I computed the elastic constant C12, Poisson's ratio, phonon-limited electron mobility at 300 K and phonon-limited hole mobility at 300 K for 6 crystals that contain sulfur with PBEsol, using Quantum ESPRESSO, and collect the results in the following table. The mobility also draws on other calculations: HSE06 bands from VASP, and GGA electron–phonon couplings from Quantum ESPRESSO.

```
crystal         C12 (GPa)  Poisson's ratio  electron mobility at 300 K (cm²/(V s))  hole mobility at 300 K (cm²/(V s))
ZnBeS2 (P3m1)        57.4           0.2788                                   78.50                               52.52
Zn2TeS (R3m)         39.9           0.3038                                  490.63                              183.14
Zn2SeS (P-4m2)       35.0           0.3110                                  544.63                               70.46
AlAgS2 (P3m1)        52.4           0.3219                                   60.35                               12.36
CdZnS2 (P-4m2)       38.5           0.3457                                  403.81                               44.87
MgCdSeS (R3m)        43.8           0.3639                                  288.90                               19.83
```

- In most cases, the crystal with the higher phonon-limited electron mobility at 300 K has the lower elastic constant C12.
- I note an exception in ZnBeS2 and AlAgS2: ZnBeS2 has the higher phonon-limited electron mobility at 300 K (78.50 cm²/(V s), against 60.35 cm²/(V s) for AlAgS2), while its elastic constant C12 of 57.4 GPa is higher than the 52.4 GPa of AlAgS2.
- The elastic constant C12 is highest for ZnBeS2, with 57.4 GPa, and lowest for Zn2SeS, with 35.0 GPa.